### Crystals of space group P6_3mc that contain sulfur: lattice parameter c, effective electron mass and mean nearest-neighbour distance

This section treats 9 crystals of space group P6_3mc that contain sulfur. The table gives their lattice parameter c, effective electron mass and mean nearest-neighbour distance, each computed with PBE+D3(BJ) in GPAW.

<table>
<tr><th>crystal</th><th>c (Å)</th><th>electron mass (mₑ)</th><th>mean nearest-neighbour distance (Å)</th></tr>
<tr><td>Al2SeS</td><td>16.0364</td><td>0.492</td><td>2.38</td></tr>
<tr><td>MoSeS</td><td>12.3625</td><td>0.545</td><td>2.44</td></tr>
<tr><td>GaInS2</td><td>15.8436</td><td>0.162</td><td>2.44</td></tr>
<tr><td>WSeS</td><td>12.4226</td><td>0.471</td><td>2.45</td></tr>
<tr><td>GaInSeS</td><td>16.1500</td><td>0.123</td><td>2.51</td></tr>
<tr><td>HfS2</td><td>11.6713</td><td>0.562</td><td>2.54</td></tr>
<tr><td>ZrS2</td><td>11.5446</td><td>0.624</td><td>2.55</td></tr>
<tr><td>SnS2</td><td>11.6136</td><td>0.366</td><td>2.58</td></tr>
<tr><td>In2SeS</td><td>16.4249</td><td>0.108</td><td>2.59</td></tr>
</table>

Crystals with a larger lattice parameter c mostly have a smaller effective electron mass. Al2SeS and SnS2 depart from the trend. With a lattice parameter c of 16.0364 Å, Al2SeS exceeds SnS2 (11.6136 Å), yet the effective electron mass of Al2SeS, 0.492 mₑ, is larger than that of SnS2, 0.366 mₑ.

For Al2SeS the lattice parameter c is 16.0364 Å, for GaInSeS it is 16.1500 Å, almost the same. The effective electron mass, in contrast, differs clearly: 0.492 mₑ and 0.123 mₑ. The mean effective electron mass is 0.131 mₑ among the 3 crystals that contain indium and 0.510 mₑ among the others. Among these crystals, ZrS2 has the largest effective electron mass, 0.624 mₑ, and In2SeS the smallest, 0.108 mₑ.